**Band gaps of crystals that contain phosphorus**

Table of band gaps for 15 crystals that contain phosphorus. The calculations were done in VASP with mBJ. All geometries had been relaxed with PBEsol before this step. Mean atomic mass is worked out from the formula, not computed in the runs.

```
crystal       structure  mean atomic mass (u)  band gap (eV)
Na3MnPCO7        P2_1/m                 21.45           4.82
AlB3P4            P-43m                 22.91           1.63
Si2As3PO14           P1                 26.79           4.53
Mg6SbPN2         P4/mmm                 32.66           1.88
K2BiPCO7         P2_1/m                 36.85           5.50
Al2B3As3P2           Cm                 37.31           0.70
Al3As2P              Cc                 43.63           2.21
GaP         zinc blende                 50.35           2.38
In2BP3            I-4m2                 55.56           1.00
Ga5As2P3          I-4m2                 59.14           2.13
ZnGeAsP      I2_12_12_1                 60.98           1.55
Ga6SbAsP4            Cm                 61.58           1.68
Ga2In2SbP3         Cmm2                 72.97           0.83
Lu4P2O3           P-6m2                 89.98           0.00
TaNbAsP              Cm                 94.94           0.00
```

On average, the band gap is 3.71 eV for the 4 crystals that contain oxygen and 1.45 eV for the others. On the whole, crystals with a larger band gap have a lower mean atomic mass, though not every pair follows this. Not every pair follows it. For GaP the band gap is 2.38 eV and for AlB3P4 it is 1.63 eV, but the mean atomic mass of GaP (50.35 u) is higher than that of AlB3P4 (22.91 u).